For each of 13 crystals that contain copper, the mean nearest-neighbour distance, density of states near the Fermi level, density and formation energy were calculated using PBE as implemented in GPAW 26.7.0, and the results are collected in the following table.

```json
[
  {"crystal": "Al4CuRu", "structure": "I422", "mean nearest-neighbour distance (Å)": 2.569, "DOS within 0.2 eV of the Fermi level (states/eV per atom)": 0.512, "density (g/cm³)": 4.86, "formation energy (eV/atom)": -0.3120},
  {"crystal": "CoNiCuMo", "structure": "I-4m2", "mean nearest-neighbour distance (Å)": 2.539, "DOS within 0.2 eV of the Fermi level (states/eV per atom)": 0.820, "density (g/cm³)": 9.50, "formation energy (eV/atom)": 0.1079},
  {"crystal": "Cu5AgPb2", "structure": "Amm2", "mean nearest-neighbour distance (Å)": 2.660, "DOS within 0.2 eV of the Fermi level (states/eV per atom)": 0.303, "density (g/cm³)": 10.27, "formation energy (eV/atom)": 0.1706},
  {"crystal": "Al3CoCu", "structure": "P3m1", "mean nearest-neighbour distance (Å)": 2.438, "DOS within 0.2 eV of the Fermi level (states/eV per atom)": 0.281, "density (g/cm³)": 4.72, "formation energy (eV/atom)": -0.3955},
  {"crystal": "CaCu5", "structure": "P6/mmm", "mean nearest-neighbour distance (Å)": 2.589, "DOS within 0.2 eV of the Fermi level (states/eV per atom)": 0.421, "density (g/cm³)": 6.40, "formation energy (eV/atom)": -0.1301},
  {"crystal": "Cu2TeSe", "structure": "P-6m2", "mean nearest-neighbour distance (Å)": 2.643, "DOS within 0.2 eV of the Fermi level (states/eV per atom)": 0.568, "density (g/cm³)": 7.27, "formation energy (eV/atom)": -0.0147},
  {"crystal": "CuAu3Pd", "structure": "P3m1", "mean nearest-neighbour distance (Å)": 2.653, "DOS within 0.2 eV of the Fermi level (states/eV per atom)": 0.350, "density (g/cm³)": 13.36, "formation energy (eV/atom)": 0.1653},
  {"crystal": "Cu2BiCl", "structure": "R3m", "mean nearest-neighbour distance (Å)": 2.397, "DOS within 0.2 eV of the Fermi level (states/eV per atom)": 0.222, "density (g/cm³)": 6.83, "formation energy (eV/atom)": -0.0369},
  {"crystal": "InCu", "structure": "CsCl type", "mean nearest-neighbour distance (Å)": 2.849, "DOS within 0.2 eV of the Fermi level (states/eV per atom)": 0.396, "density (g/cm³)": 8.32, "formation energy (eV/atom)": 0.1341},
  {"crystal": "AlCu4Si", "structure": "P-6m2", "mean nearest-neighbour distance (Å)": 2.452, "DOS within 0.2 eV of the Fermi level (states/eV per atom)": 0.282, "density (g/cm³)": 6.67, "formation energy (eV/atom)": -0.0312},
  {"crystal": "Cu3Sn", "structure": "Pmmn", "mean nearest-neighbour distance (Å)": 2.650, "DOS within 0.2 eV of the Fermi level (states/eV per atom)": 0.283, "density (g/cm³)": 8.77, "formation energy (eV/atom)": -0.0006},
  {"crystal": "CsCuI3", "structure": "P6_3/mmc", "mean nearest-neighbour distance (Å)": 3.072, "DOS within 0.2 eV of the Fermi level (states/eV per atom)": 0.906, "density (g/cm³)": 4.92, "formation energy (eV/atom)": -0.7719},
  {"crystal": "CuSe", "structure": "wurtzite", "mean nearest-neighbour distance (Å)": 2.383, "DOS within 0.2 eV of the Fermi level (states/eV per atom)": 0.805, "density (g/cm³)": 5.66, "formation energy (eV/atom)": -0.1142}
]
```

The density and the formation energy are positively correlated in this set, in that a higher density usually goes together with a higher formation energy. CoNiCuMo and InCu depart from this trend: CoNiCuMo has the higher density (9.50 g/cm³ against 8.32 g/cm³), yet its formation energy is lower (0.1079 eV/atom against 0.1341 eV/atom). Averaged over the 3 crystals that contain aluminium, the density is 5.42 g/cm³. For the other crystals the average is 8.13 g/cm³. A similar density does not imply a similar formation energy: Al4CuRu and CsCuI3 have a density of 4.86 g/cm³ and 4.92 g/cm³ respectively, whereas their formation energies are -0.3120 eV/atom and -0.7719 eV/atom. CuAu3Pd shows the highest density of all entries, 13.36 g/cm³. At the other end of the range lies Al3CoCu, with 4.72 g/cm³.